**Crystals of space group I4/mcm that contain oxygen: lattice parameter a and density**

Below are the calculated lattice parameter a and density of 12 crystals of space group I4/mcm that contain oxygen. The calculations used PET-OMAD-S as implemented in UPET. The mean atomic mass in the table comes from the formula of each crystal rather than from the calculations.

\begin{tabular}{lrrr}
\hline
crystal & a (Å) & mean atomic mass (u) & density (g/cm³) \\
\hline
ScAlO3 & 5.11 & 23.99 & 4.26 \\
CaTiO3 & 5.34 & 27.19 & 4.09 \\
TiZnO3 & 5.30 & 32.25 & 5.19 \\
SrTiO3 & 5.49 & 36.70 & 5.19 \\
LaAlO3 & 5.36 & 42.78 & 6.47 \\
SrZrO3 & 5.73 & 45.37 & 5.51 \\
SrSnO3 & 5.66 & 50.87 & 6.40 \\
BaZrO3 & 5.91 & 55.31 & 6.28 \\
PbTiO3 & 5.54 & 60.61 & 8.36 \\
SrHfO3 & 5.71 & 62.82 & 7.77 \\
SrBiNO2 & 5.90 & 68.52 & 7.69 \\
BaPbO3 & 6.00 & 78.51 & 8.27 \\
\hline
\end{tabular}

Crystals with a higher mean atomic mass tend to have a larger lattice parameter a as well, though not in every case. A departure from this pattern is seen for PbTiO3 and SrZrO3. Their mean atomic masses are 60.61 u and 45.37 u, so PbTiO3 has the higher mean atomic mass, but the lattice parameters a are 5.54 Å and 5.73 Å, so the lattice parameter a of PbTiO3 is smaller. The 4 crystals that contain titanium have a mean lattice parameter a of 5.42 Å, compared with 5.67 Å for the others.